For 7 crystals of space group Cmcm, the mean nearest-neighbour distance and formation energy were computed with VASP 6.6.1 using r2SCAN. The values are collected in the table below. Strictly speaking, the mean atomic mass is not an outcome of the calculations but a consequence of the composition given by the formula.

```
crystal	mean nearest-neighbour distance (Å)	formation energy (eV/atom)	mean atomic mass (u)
Ti2Nb	2.7604	0.0872	62.9
K2AgP	2.8945	-0.4460	54.3
Al3NiCuIr	2.4682	-0.4972	65.9
CsAg2BrCl2	2.7708	-1.1313	83.2
NaMgPO3	1.8583	-1.7720	21.0
MgVO3	1.8266	-2.8558	24.6
BaSrZrO4	2.2142	-3.4220	54.3
```

The largest mean nearest-neighbour distance in the table, 2.8945 Å, belongs to K2AgP, whereas MgVO3 has the smallest, 1.8266 Å. Crystals with a larger mean nearest-neighbour distance tend to have a higher formation energy as well. Counter to this trend, the mean nearest-neighbour distance of K2AgP (2.8945 Å) is larger than that of Ti2Nb (2.7604 Å), and yet the formation energy of K2AgP (−0.4460 eV/atom) is lower than that of Ti2Nb (0.0872 eV/atom).